**Band gaps in a set of crystals that contain caesium**

Here we have calculated the band gaps for 7 crystals that contain caesium, using RPBE as the method and Elk 10.4.9 as the program, and collected the results in a table. The structures used here were not relaxed with the same method but had been relaxed beforehand with PBEsol. The values of mean atomic mass are not outcomes of the calculations but follow from the formula of each crystal.

| crystal | structure | mean atomic mass (u) | band gap (eV) |
|---|---|---|---|
| Cs2BrCl | Heusler | 95.29 | 5.314 |
| CsAu | CsCl type | 164.94 | 0.985 |
| CsCdF3 | cubic perovskite | 60.46 | 3.589 |
| Cs2IBr | Heusler | 118.16 | 4.585 |
| Cs2BrF | Heusler | 91.18 | 5.221 |
| CsAlO2 | Fd-3m | 47.97 | 4.710 |
| CsBrF6 | R-3 | 40.85 | 4.111 |

For these crystals, the band gap varies without any clear link to the mean atomic mass. Of all the crystals listed, Cs2BrCl has the largest band gap (5.314 eV) and CsAu the smallest (0.985 eV). Among the crystals listed, 4 contain bromine. Their band gap averages 4.808 eV, compared with 3.095 eV for the others.